## Computed band gap and volume per atom of selected crystals that contain rubidium

For 12 crystals that contain rubidium, the band gap and volume per atom were calculated with Quantum ESPRESSO 7.5 at the PBEsol level and are given in the table.

```
crystal       structure  band gap (eV)  volume per atom (Å³)
RbBr        zinc blende          4.158                 55.81
CsRb2I3           P-3m1          3.534                 42.83
Rb3SbBr6          Fm-3m          2.767                 41.79
RbAuCl4          P2_1/c          1.405                 29.98
Rb2GaAuCl6        Fm-3m          0.000                 25.34
RbOs2S6           Fd-3m          0.000                 23.43
RbF           rock salt          5.623                 22.06
RbAsO2             Pbcm          3.777                 19.73
RbLi2CuS2         P-6m2          0.000                 19.35
RbYO2              R-3m          3.595                 16.71
RbTaN2             R-3m          0.923                 14.24
RbLiH2O2             Pm          3.002                 13.78
```

A clear trend of the volume per atom with the band gap is not found for these crystals. CsRb2I3 and RbYO2 differ little in band gap (3.534 eV against 3.595 eV) but clearly in volume per atom (42.83 Å³ against 16.71 Å³).